### Calculated bulk modulus and density of states near the Fermi level for crystals that contain germanium

For 9 crystals that contain germanium, I give the bulk modulus and density of states near the Fermi level below. These are calculated values, obtained with PBEsol as implemented in the unnamed code.

<table>
<tr><th>crystal</th><th>structure</th><th>bulk modulus (GPa)</th><th>DOS within 0.2 eV of the Fermi level (states/eV per atom)</th></tr>
<tr><td>GeSn</td><td>wurtzite</td><td>53.1</td><td>0.04</td></tr>
<tr><td>Ge7Pb</td><td>Pmm2</td><td>58.3</td><td>0.08</td></tr>
<tr><td>CaMg5GeSnO2</td><td>Amm2</td><td>71.9</td><td>0.12</td></tr>
<tr><td>BaGe2PbO6</td><td>P4/mmm</td><td>169.4</td><td>0.17</td></tr>
<tr><td>ZrHfSiGe</td><td>P4/mmm</td><td>123.0</td><td>0.24</td></tr>
<tr><td>PtGe2</td><td>Pnnm</td><td>133.1</td><td>0.36</td></tr>
<tr><td>WSiGe</td><td>F222</td><td>209.3</td><td>0.41</td></tr>
<tr><td>CoGe2</td><td>I4/mcm</td><td>154.7</td><td>0.42</td></tr>
<tr><td>Fe6Ge2B</td><td>P-62m</td><td>199.2</td><td>0.55</td></tr>
</table>

The highest density of states near the Fermi level in the table belongs to Fe6Ge2B, at 0.55 states/eV per atom, and the lowest to GeSn, at 0.04 states/eV per atom. The density of states near the Fermi level and the bulk modulus tend to rise together in this table. Compare PtGe2 with BaGe2PbO6: PtGe2 has the higher density of states near the Fermi level (0.36 states/eV per atom versus 0.17 states/eV per atom), but a bulk modulus (133.1 GPa) that is lower than that of BaGe2PbO6 (169.4 GPa).